Numerical results for crystals that contain oxygen: mean nearest-neighbour distance and Debye temperature

The following table holds the mean nearest-neighbour distance and Debye temperature of 6 crystals that contain oxygen. The values come from calculations in VASP 6.6.1 with r2SCAN+D4. The column of mean atomic mass is derived from the formula alone.

```
crystal      structure  mean atomic mass (u)  mean nearest-neighbour distance (Å)  elastic Debye temperature (K)
BeO        zinc blende                    13                                 1.64                        1282.01
MgO        zinc blende                    20                                 1.97                         627.31
GaInCu2O4         P2/m                    47                                 1.90                         404.57
GaInAg2O4         P2/m                    58                                 2.04                         326.95
MgHgO2            P3m1                    64                                 2.02                         184.61
Cu2O             Pn-3m                    48                                 1.84                         149.10
```

BeO shows the highest Debye temperature in the table, 1282.01 K. The lowest Debye temperature, 149.10 K, belongs to Cu2O. In most cases, a higher Debye temperature goes with a lower mean atomic mass. The tendency does not hold for GaInAg2O4 compared with Cu2O. Although the Debye temperature of GaInAg2O4 is higher, at 326.95 K against 149.10 K, its mean atomic mass of 58 u is higher than the 48 u of Cu2O.